## Substitution energy, distance to the site's neighbours and change in volume per atom for a set of fluorine-doped crystals that contain oxygen

Below are the substitution energy, distance to the site's neighbours and change in volume per atom of 11 fluorine-doped crystals that contain oxygen, all calculated in SevenNet at the SevenNet-0+D3(BJ) level.

```
crystal	crystal structure	defect	substitution energy (eV)	mean distance to neighbours (Å)	change in volume (%)
Ba3Sr3P4O16	C2/m	F-doped, cell of 26 atoms	2.035	2.40	3.140
NaLiNb2O6	R3	F-doped, cell of 40 atoms	-0.768	2.24	0.283
BaTiO3	Pmm2	F-doped, +0.8% biaxial strain in the (100) plane, cell of 40 atoms	-0.810	2.21	1.012
HfSn3O8	C2/m	F-doped, cell of 24 atoms	0.481	2.20	2.236
MgZn3O4	P3m1	F-doped, cell of 32 atoms	0.409	2.17	1.845
Cu2GeO4	I4_1/amd	F-doped, cell of 28 atoms	-0.865	2.14	0.585
TiO2	P4_2/mnm	F-doped, −1.2% biaxial strain in the (001) plane, cell of 24 atoms	-0.497	2.12	0.725
SrTiO3	cubic perovskite	F-doped, cell of 40 atoms	-0.423	2.07	0.470
Al2O3	R-3c	F-doped, cell of 40 atoms	1.641	2.07	1.507
SiGeO4	Cmmm	F-doped, cell of 24 atoms	0.812	2.01	1.957
ScAlIn2O6	P-6m2	F-doped, cell of 30 atoms	-0.163	1.91	1.157
```

- The change in volume per atom mostly rises with the substitution energy: a higher substitution energy tends to come with a larger change in volume per atom.
- The trend fails for F-doped SrTiO3 against F-doped BaTiO3. With the higher substitution energy (-0.423 eV against -0.810 eV), F-doped SrTiO3 has the smaller change in volume per atom (0.470 % against 1.012 %).
- F-doped NaLiNb2O6 and F-doped Cu2GeO4 likewise run against the trend, since the substitution energy of F-doped NaLiNb2O6 is higher, -0.768 eV compared with -0.865 eV, while its change in volume per atom is smaller, 0.283 % compared with 0.585 %.
- The change in volume per atom is largest for F-doped Ba3Sr3P4O16, at 3.140 %, and smallest for F-doped NaLiNb2O6, at 0.283 %.

Defects are neutral, and the pure elements serve as the source and sink of atoms.